## Point defects in crystals that contain oxygen: maximum atomic spin moment and maximum gap near the Fermi level

Table contents: maximum atomic spin moment and maximum gap near the Fermi level of 11 point defects in crystals that contain oxygen, from AM05 calculations performed with VASP. The calculations used structures relaxed at the HSE06 level.

```
crystal   crystal structure                      defect  max. spin moment of an atom (μB)  max. gap near the Fermi level (eV)
ZrO2                 Pca2_1  Sb-doped, cell of 48 atoms                              0.27                                 1.9
HfO2                 Pca2_1                     12.5% H                              0.19                                 2.8
MgO               rock salt                    12.5% Nb                              2.20                                 3.8
LiNbO3                  R3c  In-doped, cell of 40 atoms                              0.42                                 3.0
LiO                P6_3/mmc  Zn-doped, cell of 72 atoms                              0.06                                 1.5
CaAl2O4              P2_1/m  Sn-doped, cell of 28 atoms                              0.28                                 3.1
SrCa4O5                C2/m   P-doped, cell of 30 atoms                              0.31                                 2.1
Y2O3                   C2/m  Sn-doped, cell of 30 atoms                              0.36                                 1.8
In2Ge2O7               C2/m  Bi-doped, cell of 33 atoms                              0.20                                 1.0
BeO                P4_2/mnm  As-doped, cell of 32 atoms                              0.36                                 3.3
Al2O3                  R-3c  Ag-doped, cell of 70 atoms                              0.74                                 4.2
```

Crystals with a larger maximum gap near the Fermi level tend to have a larger maximum atomic spin moment. For HfO2 with 12.5% H and Sn-doped Y2O3 the trend does not hold: HfO2 with 12.5% H has the larger maximum gap near the Fermi level (2.8 eV, 1.8 eV for Sn-doped Y2O3), and its maximum atomic spin moment of 0.19 μB is smaller than the 0.36 μB of Sn-doped Y2O3. The largest maximum gap near the Fermi level is found for Ag-doped Al2O3, the smallest maximum gap near the Fermi level for Bi-doped In2Ge2O7.